Minimum direct gaps of crystals that contain nitrogen

We calculate the minimum direct gaps of 10 crystals that contain nitrogen. We use LDA and run the calculations in GPAW. The table below shows the results. The geometries are those relaxed with PBEsol, not with the method used for the values. The mean atomic mass is not a calculated result. It follows from the formula alone.

| crystal | structure | mean atomic mass (u) | minimum direct gap (eV) |
|---|---|---|---|
| ScAlB2N4 | Pm | 19 | 2.3 |
| P3N5 | Imm2 | 20 | 3.1 |
| ZnCN2 | I-42d | 26 | 3.8 |
| Si5SnN8 | R-3m | 27 | 2.4 |
| CsCdN3O6 | R3 | 35 | 2.2 |
| BaBe2N2 | I4/mcm | 37 | 1.2 |
| LuAl3N4 | P3m1 | 39 | 2.9 |
| YScGaN3 | P3m1 | 41 | 1.7 |
| AlIn2N3 | Imm2 | 50 | 0.6 |
| AlIn3N4 | P3m1 | 53 | 0.3 |

As a rule, a larger minimum direct gap comes with a lower mean atomic mass. The rule is a tendency, not a law. ScAlB2N4 has a minimum direct gap of 2.3 eV and a mean atomic mass of 19 u. ZnCN2 has a larger minimum direct gap, 3.8 eV. Its mean atomic mass, 26 u, is nonetheless higher. This pair goes against the trend. The minimum direct gap of ZnCN2 is 3.8 eV. This is the largest value here. The smallest value belongs to AlIn3N4, at 0.3 eV.